For 15 films that contain iron, the density of states near the Fermi level, work function and net spin moment per atom listed here come from calculations with revPBE, carried out in SIESTA. The crystal structures used here had previously been brought to equilibrium with PBE.

| crystal | crystal structure | film | DOS within 0.2 eV of the Fermi level (states/eV per atom) | work function (eV) | net moment per atom (μB) |
|---|---|---|---|---|---|
| Fe4Ni(001) | I4/mmm | 14.2 Å | 1.0 | 3.223 | 2.33 |
| FeCo(110) | CsCl type | 8.0 Å | 0.6 | 4.417 | 2.28 |
| Fe2CoNi(110) | P4/mmm | 4.1 Å | 0.7 | 4.421 | 2.07 |
| FePd(11-20) | R-3m | 9.5 Å | 0.9 | 3.980 | 1.66 |
| Fe3C(100) | – | 8 Å, Fe at the surface | 0.9 | 3.543 | 1.65 |
| CrFeCoSi(110) | F-43m | 4.0 Å | 1.0 | 4.356 | 1.63 |
| Fe5Co6Ni9(111) | – | 10 Å, Co at the surface | 0.9 | 4.615 | 1.54 |
| Fe7Co2C3(100) | – | 8 Å, Co at the surface | 0.9 | 3.719 | 1.47 |
| Fe7Ru2C3(100) | – | 8 Å, Ru at the surface | 0.9 | 3.776 | 1.35 |
| Fe7Os2C3(100) | – | 8 Å, Os at the surface | 0.9 | 4.726 | 1.27 |
| FeNi3(111) | – | 10 Å, Ni at the surface | 0.8 | 4.566 | 1.24 |
| Fe5Ni9Pt6(111) | – | 10 Å, Pt at the surface | 0.7 | 5.129 | 1.14 |
| Fe5Ni9Pd6(111) | – | 10 Å, Pd at the surface | 0.8 | 4.862 | 1.14 |
| Mn3FeB4(001) | – | 8 Å, Fe at the surface | 0.6 | 4.438 | 0.93 |
| Fe3Sb4As2(010) | – | 10 Å, As at the surface | 0.7 | 4.637 | 0.54 |

There is a general trend linking the two properties. Crystals whose work function is larger mostly have a net spin moment per atom that is smaller. The trend does not always hold. Fe2CoNi(110) has a larger work function than Fe7Co2C3(100) (4.421 eV against 3.719 eV), yet its net spin moment per atom is larger: 2.07 μB compared with 1.47 μB. Likewise, the work function of Fe7Os2C3(100) is larger than that of Mn3FeB4(001), 4.726 eV against 4.438 eV, and still its net spin moment per atom is larger, with 1.27 μB for Fe7Os2C3(100) compared with 0.93 μB for Mn3FeB4(001). At one end of the range stands Fe4Ni(001), whose net spin moment per atom of 2.33 μB is the largest here. At the other end is Fe3Sb4As2(010), with 0.54 μB.